# Calculated elastic constant C12 and maximum zone-centre phonon frequency without LO shift of crystals of space group P-43m

Listed here are elastic constant C12 and maximum zone-centre phonon frequency without LO shift for 8 crystals of space group P-43m. The values were obtained from calculations with PBE in CP2K 2026.2.

```json
[
  {"crystal": "Al4PN3", "C12 (GPa)": 109, "max. phonon at Γ, no LO shift (cm⁻¹)": 582},
  {"crystal": "Ge3C5", "C12 (GPa)": 106, "max. phonon at Γ, no LO shift (cm⁻¹)": 811},
  {"crystal": "TiSi3Ge4", "C12 (GPa)": 53, "max. phonon at Γ, no LO shift (cm⁻¹)": 356},
  {"crystal": "Ge7C", "C12 (GPa)": 47, "max. phonon at Γ, no LO shift (cm⁻¹)": 462},
  {"crystal": "SrLi3AlTe4", "C12 (GPa)": 23, "max. phonon at Γ, no LO shift (cm⁻¹)": 377},
  {"crystal": "SrLi3GaTe4", "C12 (GPa)": 22, "max. phonon at Γ, no LO shift (cm⁻¹)": 370},
  {"crystal": "SrLi3InTe4", "C12 (GPa)": 22, "max. phonon at Γ, no LO shift (cm⁻¹)": 344},
  {"crystal": "Rb4SnS4", "C12 (GPa)": 7, "max. phonon at Γ, no LO shift (cm⁻¹)": 299}
]
```

Of the listed crystals, Al4PN3 has the highest elastic constant C12, at 109 GPa, and Rb4SnS4 the lowest, at 7 GPa. Crystals with a higher elastic constant C12 mostly have a higher maximum zone-centre phonon frequency without LO shift as well. One exception is given by TiSi3Ge4 and SrLi3AlTe4, with values of elastic constant C12 of 53 GPa and 23 GPa and values of maximum zone-centre phonon frequency without LO shift of 356 cm⁻¹ and 377 cm⁻¹. Here the crystal with the higher elastic constant C12, TiSi3Ge4, has the lower maximum zone-centre phonon frequency without LO shift. The 3 crystals that contain tellurium have a mean elastic constant C12 of 22 GPa, against 64 GPa for the remaining crystals. Calculations of this kind leave open whether all of these crystals can be made, and some of them exist only on paper.